Calculations with PBE in Quantum ESPRESSO 7.5 supply the volume per atom, lattice parameter c, lattice parameter b and band gap of 9 crystals of space group Ibam, which the following table sets side by side.

| crystal | volume per atom (Å³) | c (Å) | b (Å) | band gap (eV) |
|---|---|---|---|---|
| Li3FeN2 | 8.863 | 4.6534 | 9.518 | 0.00 |
| MgSiO3 | 14.359 | 5.5189 | 10.896 | 4.37 |
| ZnSiO3 | 14.393 | 5.5332 | 11.005 | 3.45 |
| LiAg3O2 | 14.534 | 5.7383 | 10.016 | 0.75 |
| Na3LiO2 | 15.321 | 5.8723 | 11.150 | 0.81 |
| Cs2MnS2 | 34.004 | 6.5257 | 13.989 | 1.25 |
| Rb2MnSe2 | 34.327 | 6.6976 | 13.896 | 1.16 |
| Ba2I2O | 37.423 | 6.8704 | 14.039 | 3.09 |
| Ba2ZnBi2 | 38.552 | 7.1946 | 14.521 | 0.15 |

- In these crystals, the band gap does not follow the lattice parameter b in any clear way.
- The band gap ranges from 0.00 eV for Li3FeN2 up to 4.37 eV for MgSiO3.
- Rb2MnSe2 and Ba2I2O have nearly the same lattice parameter b, 13.896 Å and 14.039 Å, but clearly different band gaps, 1.16 eV and 3.09 eV.